Results for point defects in crystals that contain antimony: change in volume per atom and distance to the site's neighbours

Listed here are the change in volume per atom and distance to the site's neighbours of 13 point defects in crystals that contain antimony. Each value was computed with r2SCAN in VASP 6.6.1.

```
crystal,crystal structure,defect,change in volume (%),mean distance to neighbours (Å)
KSb2,C2/m,16.7% Sr,-2.388,3.814
Pa3Sb4,I-43d,8.33% Zr,-0.939,3.106
YPtSb,half-Heusler,12.5% Ge,-0.856,2.804
Al2GaSb3,P3m1,25% Hg,1.938,2.801
GaSb,zinc blende,"As-doped, cell of 32 atoms",1.401,2.791
Al2Ga3InSb6,P3m1,25% Hg,0.967,2.789
Ga4CdSb4Se,R3m,"Te-doped, cell of 30 atoms",1.472,2.765
AlGa3Sb2P2,Cm,"Te-doped, cell of 32 atoms",0.449,2.710
GaIn2SbAs2,P3m1,25% Sn,2.258,2.673
Ga2In3Sb5,Cm,"Si-doped, cell of 30 atoms",0.563,2.652
NbFeSb,half-Heusler,"Pb-doped, cell of 24 atoms",0.768,2.622
MgSnSb2,R3m,25% Cu,-4.156,2.551
AgSbO3,Fd-3m,"Sn-doped, cell of 40 atoms",0.277,2.050
```

The distance to the site's neighbours and the change in volume per atom show no clear relation here. At 3.814 Å, the distance to the site's neighbours of KSb2 with 16.7% Sr is the largest here. The distance to the site's neighbours of Sn-doped AgSbO3, 2.050 Å, is the smallest. Compare YPtSb with 12.5% Ge and Al2GaSb3 with 25% Hg. Their distance to the site's neighbours is almost equal (2.804 Å and 2.801 Å), but their change in volume per atom is not (-0.856 % and 1.938 %).